For 9 crystals of 5 elements, the table gives the elastic constant C44 and maximum zone-centre phonon frequency without LO shift as calculated with MACE-MPA-0 in MACE 0.3.16.

```
crystal        structure  C44 (GPa)  max. phonon at Γ, no LO shift (cm⁻¹)
Tl2SnBiAsS6           P3       6.58                                   326
Cs2K3AgTeO2        P-4m2       8.25                                   503
Zn3HgTe2SeS         P3m1      13.79                                   262
MgAlGa3CdSe8         R3m      17.18                                   293
BaCo2SbAsO8           R3      23.89                                   831
BaYCuRuO5           P4mm      28.77                                   536
MgAl3GaCdO8          R3m      59.53                                   763
TaNbAl2Pb4O12     I4/mmm     101.66                                   875
KSrNbPO6           F-43m     106.87                                   656
```

Most crystals that have a higher elastic constant C44 also show a higher maximum zone-centre phonon frequency without LO shift. One departure is seen for Zn3HgTe2SeS, whose elastic constant C44 of 13.79 GPa is higher than the 6.58 GPa of Tl2SnBiAsS6, while its maximum zone-centre phonon frequency without LO shift of 262 cm⁻¹ is lower than the 326 cm⁻¹ of Tl2SnBiAsS6. The table places TaNbAl2Pb4O12 at one end of the maximum zone-centre phonon frequency without LO shift range, with 875 cm⁻¹, and Zn3HgTe2SeS at the other, with 262 cm⁻¹. Whether all of these crystals can be made remains open, since calculations of this kind do not show it. Some exist only on paper.